Films with (100) faces: calculated work function, surface energy and mean nearest-neighbour distance

This table collects calculated work function, surface energy and mean nearest-neighbour distance for 13 films with (100) faces, obtained with PBEsol in VASP.

```
crystal        crystal structure    film  work function (eV)  surface energy (J/m²)  mean nearest-neighbour distance (Å)
CeFeSi(100)               P4/nmm   8.0 Å                3.31                  1.577                                2.390
BaMgSi(100)               P4/nmm   9.2 Å                2.55                  0.839                                2.901
ZrTi2N3(100)                C2/m  13.0 Å                2.53                  1.257                                2.088
FeCo(100)                   Cmmm   6.9 Å                4.16                  2.887                                2.363
NdRh2Si2(100)             I4/mmm   6.1 Å                4.11                  2.041                                2.498
CoPdSi2(100)                P2_1  13.8 Å                4.74                  1.124                                2.363
Al5Cd2(100)               I4/mmm   7.4 Å                4.04                  0.882                                2.807
TiSi(100)                   Cmmm   9.1 Å                3.95                  1.773                                2.620
CoNi2(100)                  C2/m  12.0 Å                5.20                  2.497                                2.418
Fe2CoNi(100)                Pmma   7.0 Å                4.73                  2.757                                2.441
Nb3Al8(100)                 C2/m  13.8 Å                4.02                  2.034                                2.696
OsSb2(100)                  Pnnm   8.9 Å                4.61                  2.064                                2.570
TiNbS4(100)                 Cmmm  12.5 Å                5.35                  0.481                                2.356
```

FeCo(100) has the highest surface energy in the set, 2.887 J/m², while TiNbS4(100) has the lowest surface energy, 0.481 J/m². Within this table, the work function cannot be read from the surface energy. The 3 crystals that contain iron have a mean surface energy of 2.407 J/m². The others have a mean surface energy of 1.499 J/m².